For 6 crystals of two elements, the refractive index at 589 nm, extinction coefficient at 589 nm and band gap were calculated with r2SCAN in VASP and are given in the table. Structures relaxed beforehand with r2SCAN+rVV10 were used. Values of the mean atomic mass derive from the formula rather than from the calculations.

| crystal | refractive index at 589 nm | extinction coefficient at 589 nm | mean atomic mass (u) | band gap (eV) |
|---|---|---|---|---|
| GeH4 (P2_12_12_1) | 1.696 | 0.000 | 15.3 | 6.4 |
| MoO3 (P2_1/m) | 2.650 | 0.000 | 36.0 | 2.3 |
| Se2C (P6_3/mmc) | 3.329 | 1.989 | 56.7 | 0.0 |
| Se2C (Cmce) | 3.021 | 0.001 | 56.7 | 2.0 |
| PbO (Pbcm) | 2.753 | 0.000 | 111.6 | 2.4 |
| WSe2 (P6_3/mmc) | 4.190 | 0.479 | 113.9 | 1.1 |

Among the crystals listed, the refractive index at 589 nm is highest for WSe2 at 4.190 and lowest for GeH4 at 1.696. Where the refractive index at 589 nm is higher, the band gap is usually smaller.

PbO does not follow this tendency. Compared with MoO3, it has the higher refractive index at 589 nm (2.753 against 2.650), but the larger band gap (2.4 eV against 2.3 eV). For the 3 crystals that contain selenium, the refractive index at 589 nm averages 3.513. The remaining crystals average 2.366.